For 6 crystals that contain nitrogen, the table gives band gaps. The values come from PBE0 calculations run in the unnamed plane-wave code. Geometries come from a prior relaxation with r2SCAN. The mean atomic mass follows directly from each formula and is not a result of the calculations.

```
crystal              band gap (eV)  mean atomic mass (u)
Al6AsN5 (P31m)                 4.7                    26
GaAlN2 (P-4m2)                 4.8                    31
Sc8Al2GaInN12 (P-1)            2.5                    32
Al2AsN (Cm)                    2.9                    36
Ga5AsP3N (Imm2)                1.9                    53
In5AsP3N (Imm2)                1.1                    76
```

The band gap is largest for GaAlN2 and smallest for In5AsP3N, at 4.8 eV and 1.1 eV respectively. As a rule, the entries with a higher mean atomic mass are those with a smaller band gap. The trend does not hold for GaAlN2 and Al6AsN5. Although the mean atomic mass of GaAlN2 is higher (31 u versus 26 u), its band gap is larger (4.8 eV versus 4.7 eV).